Below are 16 crystals that contain palladium. For each one, the table gives volume per atom, Poisson's ratio and shear modulus. The values come from SevenNet-l3i5 calculations in SevenNet.

```
crystal              volume per atom (Å³)  Poisson's ratio  shear modulus (GPa)
Fe3Co3Ni4Pd2 (Cm)                   11.56             0.32                73.14
CoNi2Pd (P2/m)                      12.17             0.34                75.92
CoPdSi2 (Pmmn)                      12.57             0.34                35.16
Ni3PdSi4 (Pmc2_1)                   12.96             0.37                44.86
FeNiPdPt (Pmmm)                     13.73             0.34                60.15
LiPd (R-3m)                         14.22             0.34                28.80
CoPd2Rh (C2/m)                      14.30             0.35                66.61
PdRu (P-3m1)                        14.80             0.38                59.40
AuPd3 (Cu3Au type)                  16.06             0.37                45.90
Au3Pd5 (I4/mmm)                     16.38             0.37                43.43
Zr3Al3PdRh2 (P-62m)                 17.61             0.42                23.37
Ga2Pd3Sn2 (Cm)                      19.40             0.41                15.67
CuPd2Sn3 (R-3c)                     20.30             0.43                14.04
Ho2ZnPd (P4/mmm)                    21.98             0.39                19.09
PdPtTe4 (C2/m)                      25.74             0.33                17.75
La9Pd2Pt4 (P1)                      28.20             0.44                 5.79
```

The shear modulus ranges from 5.79 GPa for La9Pd2Pt4 to 75.92 GPa for CoNi2Pd. Compare volume per atom and shear modulus. In most cases, the crystal with the larger volume per atom has the lower shear modulus. CoPd2Rh and CoPdSi2 are one exception. The volume per atom of CoPd2Rh is larger (14.30 Å³ against 12.57 Å³). But its shear modulus is higher (66.61 GPa against 35.16 GPa). Consider the 4 crystals that contain nickel. On average their shear modulus is 63.52 GPa. The remaining crystals average 31.25 GPa. The volume per atom of LiPd is 14.22 Å³. For CoPd2Rh, it is 14.30 Å³, nearly the same. But the shear modulus values are 28.80 GPa and 66.61 GPa.